Computed formation energy and bulk modulus of crystals of space group C2/m

Here are 16 crystals of space group C2/m with their formation energy and bulk modulus. None of these numbers were measured. They come from PET-OMat-S calculations run in UPET.

```
crystal     formation energy (eV/atom)  bulk modulus (GPa)
Ge4C                             0.367                  81
Co5Pd3                           0.080                 167
Co4Ir                            0.040                 170
AlAuC2N4                        -0.166                  88
Ge8Se5S3                        -0.197                  57
W3Mo2Si10                       -0.394                 210
Ti4CoIr7                        -0.411                 233
HfGeN2                          -0.649                 124
Hf4CoIr7                        -0.654                 240
Ta3CrMo2N6                      -0.741                 324
Ta6CN2                          -0.787                 252
HfTi3C4                         -0.865                 241
Sc4AlGaN6                       -1.463                 201
Zr2Hf2CN3                       -1.643                 239
Ti5VN6                          -1.656                 272
ZrHf3Ti2N6                      -1.782                 248
```

At the top for bulk modulus stands Ta3CrMo2N6, with 324 GPa. At the bottom stands Ge8Se5S3, with 57 GPa. Crystals with a higher formation energy mostly have a lower bulk modulus. The rule is not strict, though. The tendency does not hold for Hf4CoIr7 and Sc4AlGaN6. With -0.654 eV/atom against -1.463 eV/atom, Hf4CoIr7 has the higher formation energy, but with 240 GPa against 201 GPa, its bulk modulus is higher. Split the table in two. The 3 crystals that contain germanium average 87 GPa in bulk modulus, the rest 222 GPa.